The table below lists the lattice parameter a and density I have calculated so far for 12 crystals of the CdI2 type, using SevenNet-0 in SevenNet 0.13.0.

<table>
<tr><th>crystal</th><th>a (Å)</th><th>density (g/cm³)</th></tr>
<tr><td>CoCu2</td><td>2.4992</td><td>9.084</td></tr>
<tr><td>Co2Rh</td><td>2.6041</td><td>10.205</td></tr>
<tr><td>CoIr2</td><td>2.6862</td><td>18.394</td></tr>
<tr><td>Al2Cu</td><td>2.8672</td><td>4.448</td></tr>
<tr><td>Ta2C</td><td>3.1289</td><td>14.753</td></tr>
<tr><td>Hf2O</td><td>3.1636</td><td>13.765</td></tr>
<tr><td>Ti2S</td><td>3.3246</td><td>4.348</td></tr>
<tr><td>NiTe2</td><td>3.8822</td><td>7.483</td></tr>
<tr><td>HfTe2</td><td>3.9698</td><td>7.885</td></tr>
<tr><td>MnFe2</td><td>3.9833</td><td>8.189</td></tr>
<tr><td>IrTe2</td><td>4.0188</td><td>9.874</td></tr>
<tr><td>W2Mo</td><td>4.4765</td><td>15.904</td></tr>
</table>

I find the largest lattice parameter a for W2Mo, at 4.4765 Å, and the smallest lattice parameter a for CoCu2, at 2.4992 Å. I looked for a trend between density and lattice parameter a but found none that is clear in these data. Among the crystals that contain cobalt, 3 in all, the lattice parameter a averages 2.5965 Å, against 3.6461 Å for the others.